# Table of crystals that contain zirconium with mean nearest-neighbour distance, elastic constant C44 and longitudinal speed of sound

We calculated the mean nearest-neighbour distance, elastic constant C44 and longitudinal speed of sound of 7 crystals that contain zirconium. The method was PBEsol. The calculations ran in the unnamed plane-wave code.

```
crystal,structure,mean nearest-neighbour distance (Å),C44 (GPa),longitudinal speed of sound (km/s)
Ba2ZrTiSe6,Fm-3m,2.72,25.22,4.4
Ba2ZrTiS6,Fm-3m,2.60,34.45,5.5
Zr3CN2,P-3m1,2.28,190.05,8.2
Sc2ZrN3,P-3m1,2.24,177.06,9.2
ZrMo3CN3,P3m1,2.17,229.53,8.6
ZrO2,P4_2/nmc,2.07,31.89,6.9
Li2ZrF6,P-31m,2.02,46.07,5.5
```

- As a rule, a higher longitudinal speed of sound goes with a higher elastic constant C44 in this table.
- Not every pair follows the trend. For ZrO2, the longitudinal speed of sound is 6.9 km/s and the elastic constant C44 is 31.89 GPa. For Li2ZrF6, they are 5.5 km/s and 46.07 GPa. So ZrO2 has the higher longitudinal speed of sound but the lower elastic constant C44.
- The highest longitudinal speed of sound in the table belongs to Sc2ZrN3, at 9.2 km/s. The lowest belongs to Ba2ZrTiSe6, at 4.4 km/s.